Here are the volume per atom and density of 11 crystals with the rock-salt structure, as obtained from PBE calculations with the unnamed code. Unlike the other columns, the mean atomic mass comes from the formula, not from the calculations.

```
crystal,volume per atom (Å³),mean atomic mass (u),density (g/cm³)
MoP,15.18,63,6.9
CsI,60.56,130,3.6
CsBr,50.37,106,3.5
TaTl,22.97,193,13.9
BePt,12.70,102,13.3
AgBi,26.47,158,9.9
NaCu,25.51,43,2.8
BaH,24.63,69,4.7
KNa,59.13,31,0.9
YCu,23.84,76,5.3
CsCl,44.26,84,3.2
```

- The density and the volume per atom tend to move in opposite directions in this table.
- The trend breaks for CsI and NaCu. Although CsI has the higher density of the two (3.6 g/cm³ and 2.8 g/cm³), its volume per atom is larger, at 60.56 Å³ against 25.51 Å³.
- The larger volume per atom of CsI would lower its density, but its mean atomic mass is 130 u against 43 u for NaCu. Density is the ratio of the two quantities, and the mass difference outweighs the volume difference.
- The 3 crystals that contain caesium have a mean volume per atom of 51.73 Å³, against 26.30 Å³ for the rest.